The following table covers 8 hafnium vacancies. Their maximum atomic spin moment, maximum gap near the Fermi level and maximum shift of a host atom are not measured values but results of PBEsol calculations that I carried out with VASP 6.6.1.

```
crystal    crystal structure                                      defect  max. spin moment of an atom (μB)  max. gap near the Fermi level (eV)  max. shift of a host atom (Å)
HfSnO4                  Cmmm                Hf vacancy, cell of 23 atoms                               0.6                               2.514                          0.170
Hf2SiSnO8               Imm2  Hf vacancy (site 2 of 2), cell of 23 atoms                               0.5                               2.109                          0.185
Ba2Hf7O16                R-3  Hf vacancy (6-fold site), cell of 24 atoms                               0.4                               4.375                          0.240
Hf3Si3N8                  R3                Hf vacancy, cell of 27 atoms                               0.4                               2.166                          0.384
ZrHfO4                  C2/m                Hf vacancy, cell of 35 atoms                               0.6                               3.136                          0.421
ZrHf3O8                 P2/m  Hf vacancy (site 2 of 2), cell of 23 atoms                               0.6                               3.153                          0.504
ZrHfN2F2               P-4m2                Hf vacancy, cell of 23 atoms                               0.3                               2.026                          0.557
HfO2                  Pca2_1                Hf vacancy, cell of 23 atoms                               0.7                               4.030                          0.863
```

Among these crystals, the maximum shift of a host atom reaches its maximum of 0.863 Å for the Hf vacancy in HfO2 and its minimum of 0.170 Å for the Hf vacancy in HfSnO4. No clear trend links the maximum shifts of a host atom in the table to the maximum atomic spin moments.